Mean nearest-neighbour distance, density and formation energy across crystals that contain hafnium

This table brings together 6 crystals that contain hafnium and reports their mean nearest-neighbour distance, density and formation energy, which we compute with PBE in VASP. The mean atomic mass does not come from the calculations but follows directly from the formula.

```
crystal,structure,mean atomic mass (u),mean nearest-neighbour distance (Å),density (g/cm³),formation energy (eV/atom)
HfTi2MoC4,P2/m,52.3,2.19,8.06,-0.697
HfNb2C3,C2/m,66.7,2.26,9.52,-0.766
Hf2Si3GeN8,Pm,44.7,1.81,5.78,-0.972
HfSiGe2O6,P4/mmm,44.8,2.01,6.30,-1.902
HfTa3O8,P4/mmm,70.8,2.16,11.11,-2.578
ZrHfSiGeO8,Pmmm,41.5,1.94,6.21,-2.605
```

At the top of the range in density stands HfTa3O8 with 11.11 g/cm³. At the bottom stands Hf2Si3GeN8 with 5.78 g/cm³. A higher density usually goes with a higher mean atomic mass, although the trend is not strict. ZrHfSiGeO8 and Hf2Si3GeN8 run against this trend: ZrHfSiGeO8 has the higher density (6.21 g/cm³ against 5.78 g/cm³), yet its mean atomic mass is lower, 41.5 u against 44.7 u. The lower density of Hf2Si3GeN8 compared with ZrHfSiGeO8 comes from a larger volume per atom: 12.838 Å³, against 11.108 Å³. This outweighs the heavier atoms of Hf2Si3GeN8. The 3 crystals that contain germanium have a mean density of 6.10 g/cm³, the others one of 9.56 g/cm³.